# Effective hole mass and band gap across crystals of four elements

Calculations with PBE in Quantum ESPRESSO gave the effective hole mass and band gap listed here. The table holds 8 crystals of four elements. The structures used here come from an earlier relaxation with PBEsol.

| crystal | structure | hole mass (mₑ) | band gap (eV) |
|---|---|---|---|
| Al2GaBN4 | P3m1 | 0.8 | 3.553 |
| Li2TaNbO6 | R3 | 2.1 | 3.552 |
| YScAl2O6 | I-42m | 1.1 | 3.073 |
| Si2GeSnO8 | Cmm2 | 1.4 | 2.462 |
| MgZnCd2S4 | P3m1 | 0.5 | 1.577 |
| Na3PSe2S2 | P2_1 | 0.8 | 1.502 |
| BaHfIn2O6 | P4/mmm | 0.7 | 1.058 |
| GaAgTeSe | Cc | 0.1 | 0.311 |

The band gap ranges from 0.311 eV for GaAgTeSe to 3.553 eV for Al2GaBN4. Sort the crystals by effective hole mass. The band gap then mostly rises along the list. So a larger effective hole mass tends to go with a larger band gap. Compare Si2GeSnO8 with Al2GaBN4. Si2GeSnO8 has the larger effective hole mass: 1.4 mₑ against 0.8 mₑ. Its band gap is smaller, though: 2.462 eV against 3.553 eV.

These calculations do not show whether all of these crystals can be made. Some exist only on paper.